Values of change in volume per atom and distance to the site's neighbours in bismuth-doped crystals

Calculations with PET-OMat-S+D3(BJ) in UPET supplied the change in volume per atom and distance to the site's neighbours of the 8 bismuth-doped crystals shown in the table.

\begin{tabular}{lrrrr}
\hline
crystal & crystal structure & defect & change in volume (\%) & mean distance to neighbours (Å) \\
\hline
Ga4TeSe3 & P3m1 & Bi-doped, cell of 32 atoms & -0.16 & 2.74 \\
GaInTeSe & R3m & Bi-doped, cell of 28 atoms & 0.26 & 2.72 \\
GaIn3Se4 & P3m1 & Bi-doped, cell of 32 atoms & 1.84 & 2.88 \\
WSe2 & P6\_3/mmc & Bi-doped, cell of 24 atoms & 2.14 & 2.85 \\
Cd2HgSeS2 & P3m1 & Bi-doped, cell of 24 atoms & 2.18 & 2.83 \\
MoSeS & P6\_3mc & Bi-doped, cell of 24 atoms & 3.37 & 2.83 \\
KMgAs & P4/nmm & Bi-doped, cell of 24 atoms & 3.92 & 2.92 \\
Si3Ge3N8 & Pm & Bi-doped, cell of 28 atoms & 5.57 & 2.14 \\
\hline
\end{tabular}

Across the table, the change in volume per atom and the distance to the site's neighbours vary without a recognizable connection.